## Results for crystals that contain carbon (density, shear modulus and minimum optical phonon frequency)

The table lists 8 crystals that contain carbon with their density, shear modulus and minimum optical phonon frequency. Every value comes from my MACE-MPA-0+D3(BJ) calculations in MACE.

```
crystal          density (g/cm³)  shear modulus (GPa)  min. optical phonon at Γ (cm⁻¹)
Pb2CO6 (C2)                 7.91                   26                               55
ZnSe3C (R-3c)               5.12                   16                              −31
YAlCO (P6_3mc)              4.48                   94                               97
Si7SnC8 (P3m1)              3.88                  142                               74
Si2SnCO8 (C2)               3.65                   32                              119
GeC3O8 (C2)                 3.58                   72                              114
ZnCS3 (R-3c)                3.41                   23                              −31
H5SeC9ClO (P-1)             1.98                    5                               48
```

I get the highest shear modulus for Si7SnC8 (142 GPa) and the lowest shear modulus for H5SeC9ClO (5 GPa). I see a general trend: a higher shear modulus usually comes with a higher minimum optical phonon frequency. Compare Si7SnC8 with Si2SnCO8. The shear modulus of Si7SnC8 is 142 GPa, that of Si2SnCO8 32 GPa, but the minimum optical phonon frequency of Si7SnC8, 74 cm⁻¹, is lower than that of Si2SnCO8, 119 cm⁻¹. In the phonon table, I've written imaginary frequencies as negative numbers. Any negative entry therefore means the structure is not stable in this form. These results don't show which of the crystals can be made. Some of them exist only on paper.